**Calculated values: electron affinity and surface energy of films with (010) faces**

All values in the table were calculated with PBEsol in SIESTA and give the electron affinity and surface energy of 10 films with (010) faces.

| crystal | crystal structure | film | electron affinity (eV) | surface energy (J/m²) |
|---|---|---|---|---|
| HfO2(010) | P2_12_12 | 5.1 Å | 1.245 | 2.78 |
| CaF2(010) | Pmc2_1 | 12.5 Å | 1.934 | 0.75 |
| CaCl2(010) | Pnnm | 19.2 Å | 2.423 | 0.31 |
| ZrO2(010) | Pnma | 8.0 Å | 2.499 | 0.65 |
| Sc3AlN4(010) | C2/m | 7.7 Å | 2.664 | 3.04 |
| MgZn3O4(010) | Cm | 4.9 Å | 3.483 | 1.40 |
| Ge2SiN4(010) | P2_1/m | 6.0 Å | 4.733 | 2.27 |
| AlGa4SbAs4(010) | Cm | 6.1 Å | 4.800 | 0.74 |
| Ga3AsP2(010) | Imm2 | 5.8 Å | 4.952 | 0.92 |
| OsSe2(010) | Pnnm | 6.0 Å | 4.969 | 1.36 |

Across the table, the electron affinity gives no clear indication of the surface energy. A pair with similar electron affinity but clearly different surface energy is Ge2SiN4(010) (4.733 eV, 2.27 J/m²) and AlGa4SbAs4(010) (4.800 eV, 0.74 J/m²). The surface energy is highest for Sc3AlN4(010) (3.04 J/m²) and lowest for CaCl2(010) (0.31 J/m²).